The Fermi velocity and mean nearest-neighbour distance in this table come from PBEsol calculations in GPAW and cover 14 crystals that contain hafnium.

```
crystal,structure,mean Fermi velocity (×10⁵ m/s),mean nearest-neighbour distance (Å)
HfTa3,P-6m2,3.6,2.92
HfN,zinc blende,7.5,2.11
LiZr2Hf,Pmm2,2.4,3.02
Hf2Hg,I4/mmm,3.7,3.02
HfSe2,fluorite,5.5,2.80
HfTaSi2,R-3m,4.7,2.58
BaLu2Hf,P-6m2,2.9,3.24
Y2HfNb,Pmm2,2.5,3.04
HfTiSiN,R3m,4.7,2.27
HfTi3,P-6m2,2.5,2.86
Hf2Zn,I4/mmm,3.9,2.87
ZrHfCO,P4/mmm,7.7,2.28
HfP,rock salt,8.9,2.60
HfCrMo2,P2/m,4.4,2.65
```

Of all entries, HfP has the highest Fermi velocity, at 8.9 ×10⁵ m/s, and LiZr2Hf has the lowest, at 2.4 ×10⁵ m/s. Sorting by mean nearest-neighbour distance puts the crystals roughly, but not exactly, in order of falling Fermi velocity. Hf2Hg does not fit the trend. Compared with HfTi3, its mean nearest-neighbour distance is larger (3.02 Å against 2.86 Å), while its Fermi velocity is higher (3.7 ×10⁵ m/s against 2.5 ×10⁵ m/s). The mean nearest-neighbour distance hardly separates HfTiSiN (2.27 Å) from ZrHfCO (2.28 Å). The Fermi velocity does: 4.7 ×10⁵ m/s against 7.7 ×10⁵ m/s.